# Computed change in volume per atom and distance to the site's neighbours across point defects in crystals that contain phosphorus

Calculations with tblite at the GFN1-xTB level have now been completed for 15 point defects in crystals that contain phosphorus, and the table gives their change in volume per atom and distance to the site's neighbours.

```
crystal      crystal structure                                             defect  change in volume (%)  mean distance to neighbours (Å)
In5As3P2                   R3m                          C-doped, cell of 30 atoms                  −3.1                            2.297
BP                    wurtzite                         Ga-doped, cell of 36 atoms                   4.5                            2.255
AlGaInP3                C222_1                         Sn-doped, cell of 24 atoms                   0.6                            2.601
In6AsP5                     Cm                          S-doped, cell of 24 atoms                   0.9                            2.613
Al5As4P                  I-4m2                         Sn-doped, cell of 50 atoms                   1.3                            2.689
B6AsP5                      Cm                                             20% Si                   2.6                            2.008
AlGa3As2P2                  Pm  16.7% Si, +1.6% biaxial strain in the (001) plane                  −0.1                            2.305
Al3Ga4As5P2                R3m                         In-doped, cell of 42 atoms                   0.3                            2.644
Al4In4AsP7                  P2                          S-doped, cell of 32 atoms                   0.9                            2.505
Al3AsP2                   C222                                           12.5% Se                   3.4                            2.513
AlGa2InP4                P-42m                         Hg-doped, cell of 32 atoms                   1.0                            2.619
In5As4P                    R3m                         Se-doped, cell of 30 atoms                   1.1                            2.682
InP                  rock salt                         Mg-doped, cell of 32 atoms                  −0.4                            2.721
Al6As5P                     Cm                         Ga-doped, cell of 36 atoms                   0.4                            2.481
AlGa2As2P                   Cm    16.7% Cd, −1% biaxial strain in the (001) plane                   1.3                            2.624
```

Here, distance to the site's neighbours seems unrelated to change in volume per atom. The 7 crystals that contain indium have a mean change in volume per atom of 0.1 %, and the others one of 1.7 %. Among these crystals, Ga-doped BP has the largest change in volume per atom (4.5 %) and C-doped In5As3P2 the smallest (−3.1 %).